For 9 vanadium-doped crystals, substitution energy, maximum atomic spin moment and maximum gap near the Fermi level were computed at the PBEsol level using VASP 6.6.1 and are summarized in the table.

```
crystal    crystal structure                     defect  substitution energy (eV)  max. spin moment of an atom (μB)  max. gap near the Fermi level (eV)
CsRbSCl6               F-43m  V-doped, cell of 36 atoms                     -4.63                              1.00                                1.02
SrTiGeO5              P2_1/c  V-doped, cell of 32 atoms                     -1.56                              0.55                                2.75
ZnCd3Se4               P-43m  V-doped, cell of 32 atoms                      1.46                              2.29                                0.82
MgZnSi2O6                 R3  V-doped, cell of 40 atoms                      1.75                              0.95                                2.28
Ti4Bi2O11               C2/m  V-doped, cell of 34 atoms                      2.25                              0.76                                1.75
TiMnO3                   R-3  V-doped, cell of 40 atoms                      2.31                              4.22                                0.52
Li2ZrWO6                  R3  V-doped, cell of 40 atoms                      2.32                              0.19                                2.62
ZrHf3O8                I-42m  V-doped, cell of 24 atoms                      4.33                              0.92                                2.17
Hf2SiSnO8              I-4m2  V-doped, cell of 24 atoms                      5.39                              1.02                                1.35
```

Among the listed crystals, maximum gap near the Fermi level is largest for V-doped SrTiGeO5 (2.75 eV) and smallest for V-doped TiMnO3 (0.52 eV). Crystals with a larger maximum atomic spin moment tend to have a smaller maximum gap near the Fermi level. Compared with V-doped Ti4Bi2O11, V-doped MgZnSi2O6 has a larger maximum atomic spin moment (0.95 μB against 0.76 μB), while its maximum gap near the Fermi level is larger (2.28 eV against 1.75 eV).

All defects are neutral, and their energies refer to exchange of atoms with the pure elements.